The table below lists mean nearest-neighbour distance, ionisation energy and electron affinity for 13 sheets that contain tin. All values were calculated with PBE in VASP.

| crystal | mean nearest-neighbour distance (Å) | ionisation energy (eV) | electron affinity (eV) |
|---|---|---|---|
| Sn2Pb2I7Br | 3.17 | 6.247 | 4.32 |
| Ge2SnSb6Te12 | 3.03 | 4.891 | 4.23 |
| ZnSnI4 | 2.95 | 5.611 | 4.05 |
| SnTe | 2.93 | 4.149 | 3.40 |
| ZrHfSnSe6 | 2.70 | 5.824 | 5.68 |
| Hf3SnS8 | 2.56 | 6.538 | 6.41 |
| GeSnSe2S2 | 2.54 | 5.868 | 5.60 |
| GeSnS4 | 2.47 | 6.552 | 5.55 |
| SiGeSn2Se4S4 | 2.47 | 6.107 | 5.64 |
| MoSnS4 | 2.46 | 5.940 | 5.74 |
| Be2SnSe6O | 2.23 | 5.937 | 4.51 |
| NiSnO2 | 1.97 | 4.136 | 4.01 |
| TiSnF8 | 1.89 | 10.708 | 6.81 |

Crystals with a larger electron affinity mostly have a higher ionisation energy as well. It is a tendency, not a strict rule. Compare ZrHfSnSe6 with Sn2Pb2I7Br. ZrHfSnSe6 has the larger electron affinity of the two, 5.68 eV against 4.32 eV. Its ionisation energy is still lower, 5.824 eV against 6.247 eV. Averaged over the 5 crystals that contain sulfur, the electron affinity is 5.79 eV. For the rest it is 4.63 eV.